Here we compare mean nearest-neighbour distance and density for 13 crystals that contain silicon. The values come from calculations with LDA, run in GPAW 26.7.0.

| crystal | structure | mean nearest-neighbour distance (Å) | density (g/cm³) |
|---|---|---|---|
| Pt2Si | I4/mmm | 2.4496 | 15.4 |
| HfSiTe | P4/nmm | 2.7250 | 9.1 |
| VSi2 | I4/mmm | 2.5292 | 4.8 |
| Si4PbC7 | P-6 | 1.6871 | 4.2 |
| LuNiPtSi2 | I4mm | 2.4276 | 10.6 |
| Pt2MoSi3 | Pmc2_1 | 2.4208 | 11.0 |
| MgCu2SiS4 | I-42m | 2.2030 | 3.6 |
| ZnCu2SiS4 | I-42m | 2.1897 | 4.2 |
| Si5C | C2/m | 2.0663 | 2.6 |
| Si7Sn | P3m1 | 2.3692 | 3.1 |
| SiO2 | P2_13 | 1.6137 | 2.3 |
| NbPt2Si3 | Pmc2_1 | 2.4384 | 10.6 |
| Si3Ge | R-3m | 2.3550 | 3.2 |

Compare the two ends. HfSiTe shows the largest mean nearest-neighbour distance, 2.7250 Å. SiO2 shows the smallest mean nearest-neighbour distance, 1.6137 Å. Look at mean nearest-neighbour distance and density side by side. A larger mean nearest-neighbour distance usually comes with a higher density. VSi2 goes against this. Its mean nearest-neighbour distance is larger than that of Pt2MoSi3, 2.5292 Å against 2.4208 Å. Yet its density is lower: 4.8 g/cm³ against 11.0 g/cm³.